# Results for crystals of space group P4/mmm: density of states near the Fermi level, density and bulk modulus

The table below holds the density of states near the Fermi level, density and bulk modulus of 6 crystals of space group P4/mmm, obtained from r2SCAN calculations performed in VASP. Mean atomic masses follow from the composition and are not outputs of the calculations.

```
crystal  mean atomic mass (u)  DOS within 0.2 eV of the Fermi level (states/eV per atom)  density (g/cm³)  bulk modulus (GPa)
GaInSe2                    86                                                      0.370             6.18               61.59
LaAu3                     182                                                      0.396            13.42               85.46
LaPt2Sn                   162                                                      0.439            12.53              112.56
HfNbN2                     75                                                      0.443            11.05              303.41
HfTaSi2                   104                                                      0.476             9.66              145.24
TiGa                       59                                                      0.615             6.30              127.77
```

The density of states near the Fermi level spans from 0.370 states/eV per atom for GaInSe2 to 0.615 states/eV per atom for TiGa. Crystals with a higher bulk modulus tend to have a higher density of states near the Fermi level as well. The trend does not hold for HfNbN2 and TiGa. Although the bulk modulus of HfNbN2 is higher (303.41 GPa versus 127.77 GPa), its density of states near the Fermi level, 0.443 states/eV per atom, is lower than that of TiGa, 0.615 states/eV per atom.